# Films with (110) faces that contain platinum: calculated mean nearest-neighbour distance and work function

We used the unnamed code with PBE to calculate the mean nearest-neighbour distance and work function of 11 films with (110) faces that contain platinum, and the table summarizes what came out.

| crystal | crystal structure | film | mean nearest-neighbour distance (Å) | work function (eV) |
|---|---|---|---|---|
| CuAuPtRu(110) | Pmm2 | 9.0 Å | 2.59 | 5.2 |
| Hf2CuPt(110) | – | 9 Å, Cu at the surface | 2.74 | 4.0 |
| Y2ZnPt(110) | P4/mmm | 10.1 Å | 2.92 | 3.4 |
| Co2PdPt(110) | Pmmm | 6.5 Å | 2.59 | 5.1 |
| BaSrPt2Sb6(110) | Amm2 | 10.6 Å | 2.85 | 3.7 |
| ZrPtSn(110) | half-Heusler | 6.8 Å | 2.73 | 4.2 |
| Fe5Ni4Pt(110) | Pmmm | 6.3 Å | 2.49 | 4.9 |
| Hf4MnCuPt2(110) | – | 9 Å, Mn at the surface | 2.67 | 3.9 |
| Hf4CuAuPt2(110) | – | 9 Å, Au at the surface | 2.79 | 4.1 |
| ZnAgPt2(110) | P4/mmm | 4.0 Å | 2.69 | 5.0 |
| CoCuAuPt(110) | Pmm2 | 6.7 Å | 2.60 | 5.1 |

Of all the crystals listed, CuAuPtRu(110) has the largest work function (5.2 eV) and Y2ZnPt(110) the smallest (3.4 eV). As a rule, though not in every case, the crystals with a larger mean nearest-neighbour distance are those with a smaller work function.

CoCuAuPt(110) and Fe5Ni4Pt(110) run against this tendency. Although the mean nearest-neighbour distance of CoCuAuPt(110) is larger, 2.60 Å as against 2.49 Å, its work function (5.1 eV) is larger than that of Fe5Ni4Pt(110) (4.9 eV). ZrPtSn(110) likewise breaks the pattern when set beside Hf4MnCuPt2(110). With 2.73 Å, its mean nearest-neighbour distance is larger than the 2.67 Å of Hf4MnCuPt2(110), but its work function (4.2 eV) is larger than that of Hf4MnCuPt2(110) (3.9 eV). The mean work function is 4.0 eV among the 3 crystals that contain hafnium and 4.6 eV among those that do not.